None of the values in this table are measured. The elastic constant C44, transverse speed of sound and elastic constant C11 of these 9 crystals that contain strontium come from MACE-MPA-0 calculations carried out in MACE 0.3.16.

```
crystal,structure,C44 (GPa),transverse speed of sound (km/s),C11 (GPa)
Sr2TiNbO6,Fm-3m,78.49,4.1,313.57
Sr2ScRuO6,Fm-3m,64.69,3.8,277.95
BaSrHf2O6,Fm-3m,88.49,3.6,316.89
SrHf2SnO6,P4/mmm,48.74,3.1,324.32
SrCdO2,P4/mmm,55.73,3.0,169.93
Sr3SnO,Pm-3m,41.55,2.8,87.50
SrCaSb,I4/mmm,20.10,2.4,58.27
SrSnPb,P6_3/mmc,19.76,1.3,42.86
BaSrBiSb5,P4/mmm,10.26,1.2,54.93
```

As a rule, the crystals with a higher elastic constant C44 also have a higher transverse speed of sound, though the rule is not strict. A counterexample is BaSrHf2O6, which has a higher elastic constant C44 than Sr2TiNbO6 (88.49 GPa against 78.49 GPa) and still a transverse speed of sound that is lower (3.6 km/s against 4.1 km/s). Among the crystals that contain oxygen, of which there are 6, the transverse speed of sound averages 3.4 km/s. The rest of the table averages 1.6 km/s. The highest transverse speed of sound in the table belongs to Sr2TiNbO6, at 4.1 km/s, and the lowest to BaSrBiSb5, at 1.2 km/s.